### Crystals of space group Cm that contain phosphorus: band gap, formation energy and mean nearest-neighbour distance

Here we give the band gap, formation energy and mean nearest-neighbour distance of 8 crystals of space group Cm that contain phosphorus. The values come from r2SCAN calculations in VASP.

| crystal | band gap (eV) | formation energy (eV/atom) | mean nearest-neighbour distance (Å) |
|---|---|---|---|
| MgVPO6 | 2.46 | -2.5454 | 1.649 |
| Al2InAsP2 | 1.84 | -0.5909 | 2.408 |
| Ga8AsP7 | 1.79 | -0.5101 | 2.363 |
| AlGa3AsP3 | 1.75 | -0.5524 | 2.370 |
| Al2InSbP2 | 1.36 | -0.4541 | 2.445 |
| Al2InBiP2 | 0.90 | -0.3571 | 2.457 |
| In5Sb2P3 | 0.23 | -0.2828 | 2.614 |
| In4BiSbP2 | 0.00 | -0.1838 | 2.643 |

Of all crystals here, MgVPO6 has the largest band gap. Its value is 2.46 eV. The smallest band gap belongs to In4BiSbP2, with 0.00 eV. As a rule, the band gap is smaller where the formation energy is higher. The rule does not always hold. Among the departures from this tendency is Ga8AsP7. Its formation energy of -0.5101 eV/atom exceeds the -0.5524 eV/atom of AlGa3AsP3, whereas its band gap (1.79 eV) is larger than the 1.75 eV found for AlGa3AsP3. In the series Al2InAsP2 1.84 eV, Al2InSbP2 1.36 eV, Al2InBiP2 0.90 eV, one element moves down its group. The band gap falls at each step. The band gap averages 0.53 eV over the 3 crystals that contain antimony. Over the other crystals it averages 1.75 eV.